This table gives calculated band gap and mean nearest-neighbour distance for 6 crystals that contain fluorine. The method is PBEsol, and the program is Quantum ESPRESSO.

```
crystal     structure  band gap (eV)  mean nearest-neighbour distance (Å)
SrZnH2F2         Cmmm            0.6                               2.0615
Cs3KAg4F12       P422            0.0                               2.3146
Rb2InCuF6       Fm-3m            0.0                               2.2955
K2HgBiF6        Fm-3m            0.0                               2.4809
Cu2PF           P-4m2            0.0                               2.1610
Sn2OF5           C2/m            1.8                               2.0146
```

Crystals with a larger mean nearest-neighbour distance mostly have a smaller band gap. The mean nearest-neighbour distance ranges from 2.0146 Å for Sn2OF5 to 2.4809 Å for K2HgBiF6.